Computed density of states near the Fermi level, distance to the site's neighbours and change in volume per atom of selected point defects in crystals that contain carbon

The 9 point defects in crystals that contain carbon in the following table were each treated with PBEsol in the unnamed plane-wave code, and the table shows the calculated density of states near the Fermi level, distance to the site's neighbours and change in volume per atom.

```
crystal      crystal structure                      defect  DOS within 0.4 eV of the Fermi level (states/eV per atom)  mean distance to neighbours (Å)  change in volume (%)
Hf2Ti4C3N3                  Cm                      25% Fe                                                       0.35                           2.1305                -2.328
Zr5Sn2C3                  R-3m   B-doped, cell of 30 atoms                                                       0.29                           2.3628                 0.854
TaNbC2                    C2/m                      25% Mo                                                       0.32                           2.2221                -0.887
TaWC                      P3m1  Si-doped, cell of 27 atoms                                                       0.35                           2.3441                 3.082
Ti3Ta3Al2C4               P3m1                    8.33% Ag                                                       0.36                           2.4356                 0.507
Si6GeC                     R3m   P-doped, cell of 32 atoms                                                       0.14                           2.0405                -0.372
TaSi4C5                    R3m                       20% B                                                       0.28                           1.9894                 4.101
ZrHf5CN5                    Cm   P-doped, cell of 48 atoms                                                       0.30                           2.4237                 1.796
Mn6AlCuC2               P4/mmm  Fe-doped, cell of 40 atoms                                                       0.89                           1.8660                -0.288
```

Fe-doped Mn6AlCuC2 has the highest density of states near the Fermi level in the table, at 0.89 states/eV per atom, whereas the lowest density of states near the Fermi level belongs to P-doped Si6GeC, at 0.14 states/eV per atom. The density of states near the Fermi level and the change in volume per atom do not appear to be related in any clear way for these crystals.